# Listing of change in volume per atom and distance to the site's neighbours for magnesium-doped crystals

All values below come from r2SCAN calculations in the unnamed code and give the change in volume per atom and distance to the site's neighbours of 10 magnesium-doped crystals.

<table>
<tr><th>crystal</th><th>crystal structure</th><th>defect</th><th>change in volume (%)</th><th>mean distance to neighbours (Å)</th></tr>
<tr><td>LuAlGa2O6</td><td>R3</td><td>Mg-doped, cell of 40 atoms</td><td>1.8</td><td>2.0595</td></tr>
<tr><td>YSc3AlN5</td><td>Cm</td><td>Mg-doped, cell of 30 atoms</td><td>-0.4</td><td>2.2995</td></tr>
<tr><td>AlGaBi2O6</td><td>R3</td><td>Mg-doped, cell of 40 atoms</td><td>-2.5</td><td>2.2197</td></tr>
<tr><td>Fe</td><td>bcc</td><td>Mg-doped, cell of 32 atoms</td><td>1.1</td><td>2.5509</td></tr>
<tr><td>AgPtBi2</td><td>P-3m1</td><td>Mg-doped, cell of 36 atoms</td><td>-1.0</td><td>2.8593</td></tr>
<tr><td>ScAlGaInO6</td><td>R3</td><td>Mg-doped, cell of 40 atoms</td><td>-0.4</td><td>2.1163</td></tr>
<tr><td>Zn2SeS</td><td>R3m</td><td>Mg-doped, cell of 28 atoms</td><td>1.1</td><td>2.4835</td></tr>
<tr><td>Cu2ZnSnSe4</td><td>I-42m</td><td>Mg-doped, cell of 32 atoms</td><td>2.4</td><td>2.5614</td></tr>
<tr><td>AlCuSiSe4</td><td>Ama2</td><td>Mg-doped, cell of 42 atoms</td><td>1.8</td><td>2.5415</td></tr>
<tr><td>Si</td><td>Cmcm</td><td>Mg-doped, cell of 60 atoms</td><td>1.0</td><td>2.5359</td></tr>
</table>

The change in volume per atom and the distance to the site's neighbours show no clear relation here. Of the crystals listed, 3 contain oxygen. Their mean distance to the site's neighbours is 2.1318 Å, that of the others 2.5474 Å. The distance to the site's neighbours ranges from 2.0595 Å for Mg-doped LuAlGa2O6 to 2.8593 Å for Mg-doped AgPtBi2.